# Calculated lattice parameter c, lattice parameter b and minimum optical phonon frequency of crystals of space group C222 that contain oxygen

The lattice parameter c, lattice parameter b and minimum optical phonon frequency of 8 crystals of space group C222 that contain oxygen are listed in the table below. All values were calculated with MACE-MPA-0 in MACE 0.3.16.

\begin{tabular}{lrrr}
\hline
crystal & c (Å) & b (Å) & min. optical phonon at Γ (cm⁻¹) \\
\hline
Ti2NbMoO8 & 5.603 & 9.96 & -116.26 \\
ZrGe2O6 & 6.283 & 10.43 & -90.23 \\
Hf2GeO6 & 6.500 & 10.12 & -65.81 \\
Ti2GeO6 & 6.187 & 9.72 & -50.58 \\
Zr2GeO6 & 6.654 & 10.23 & -37.75 \\
Ti2TaNbO8 & 5.611 & 9.54 & 43.73 \\
HfTiNb2O8 & 5.686 & 9.74 & 59.90 \\
Zr3HfO8 & 5.749 & 10.76 & 103.69 \\
\hline
\end{tabular}

For the crystals considered here, minimum optical phonon frequency and lattice parameter c vary largely independently of each other. No steady rise or fall in the minimum optical phonon frequency is observed when a single element is replaced by its heavier group homologues (Ti2GeO6 -50.58 cm⁻¹, Zr2GeO6 -37.75 cm⁻¹, Hf2GeO6 -65.81 cm⁻¹). The minimum optical phonon frequency is highest for Zr3HfO8 (103.69 cm⁻¹) and lowest for Ti2NbMoO8 (-116.26 cm⁻¹).

Where a negative frequency appears in the table, an imaginary mode is indicated, and the structure cannot be regarded as stable in this form.